The table below lists the substitution energy and change in volume per atom of 14 arsenic-doped crystals, all calculated with PBE+D3(BJ) in GPAW 26.7.0.

| crystal | crystal structure | defect | substitution energy (eV) | change in volume (%) |
|---|---|---|---|---|
| GaSe | R3m | As-doped, cell of 28 atoms | 1.4 | -1.15 |
| TaMoSe2S2 | P3m1 | As-doped, −1.5% biaxial strain in the (0001) plane, cell of 24 atoms | 1.9 | -1.03 |
| NbW2MoS8 | P-6m2 | As-doped, cell of 36 atoms | 2.2 | 0.03 |
| InSe | R3m | As-doped, cell of 28 atoms | 1.5 | -0.50 |
| Ga3InSe3S | P3m1 | As-doped, cell of 32 atoms | 1.4 | -1.11 |
| MoSeS | P-3m1 | As-doped, cell of 36 atoms | 1.8 | -0.22 |
| NbWSe4 | P-3m1 | As-doped, cell of 36 atoms | 1.6 | -0.45 |
| In2Te3 | R-3m | As-doped, cell of 35 atoms | 0.8 | -1.63 |
| ZrSnS4 | P2/m | As-doped, cell of 24 atoms | 2.3 | -0.54 |
| WMoTe2S2 | P3m1 | As-doped, cell of 36 atoms | 0.3 | -1.37 |
| Ga2CS | R3m | As-doped, cell of 28 atoms | 1.8 | 0.80 |
| Te | P3_121 | As-doped, +1.2% biaxial strain in the (0001) plane, cell of 27 atoms | 0.1 | -2.02 |
| Hf3TiSe8 | P2/m | As-doped, cell of 24 atoms | 1.8 | -1.13 |
| WTeS | P3m1 | As-doped, cell of 36 atoms | 0.3 | -1.47 |

In most cases, a crystal with a larger change in volume per atom than another also has a higher substitution energy. Among the departures from this tendency is As-doped Ga2CS. Its change in volume per atom of 0.80 % exceeds the -0.54 % of As-doped ZrSnS4, whereas its substitution energy (1.8 eV) is lower than the 2.3 eV found for As-doped ZrSnS4. As-doped InSe and As-doped Hf3TiSe8 form one more exception. The change in volume per atom is larger for As-doped InSe (-0.50 %) than for As-doped Hf3TiSe8 (-1.13 %), whereas the substitution energy of As-doped InSe is lower, with 1.5 eV against 1.8 eV for As-doped Hf3TiSe8. The 4 crystals that contain tellurium have a mean change in volume per atom of -1.62 %, compared with -0.53 % for the rest.

These energies describe neutral defects and are referred to the pure elements as the source and sink of atoms.